## Calculated values of maximum atomic spin moment, mean nearest-neighbour distance and formation energy for crystals of space group P4/mmm

In the table that follows, 13 crystals of space group P4/mmm are listed together with their maximum atomic spin moment, mean nearest-neighbour distance and formation energy. These values were not measured but calculated, with PBEsol in VASP 6.6.1.

| crystal | max. spin moment of an atom (μB) | mean nearest-neighbour distance (Å) | formation energy (eV/atom) |
|---|---|---|---|
| Nd2VZnO6 | 3.044 | 2.03 | -2.650 |
| Ce2AlRuO6 | 0.821 | 2.04 | -2.621 |
| CrWN2 | 2.278 | 2.09 | -0.289 |
| KLaRu2O6 | 0.188 | 2.09 | -1.829 |
| La2ZrNiO6 | 0.431 | 2.10 | -2.855 |
| Fe2Ni9Pt | 2.827 | 2.46 | -0.069 |
| Mn2FePd | 3.119 | 2.49 | 0.074 |
| Mn4Al5Ni | 2.222 | 2.54 | -0.333 |
| MnGa2Ir | 2.374 | 2.59 | -0.253 |
| Al6CoAg4Pt | 0.544 | 2.66 | -0.294 |
| Cs4LiNiBr8 | 0.329 | 2.76 | -1.391 |
| LaMnAg2 | 3.891 | 2.87 | 0.108 |
| MnHg3 | 3.844 | 2.99 | 0.228 |

As a tendency, the maximum atomic spin moment increased along with the formation energy across the table. This did not hold for Al6CoAg4Pt and Nd2VZnO6. The formation energy of Al6CoAg4Pt was higher (-0.294 eV/atom against -2.650 eV/atom), while its maximum atomic spin moment was smaller (0.544 μB against 3.044 μB). The values of the formation energy spanned the range between La2ZrNiO6, with -2.855 eV/atom, and MnHg3, with 0.228 eV/atom.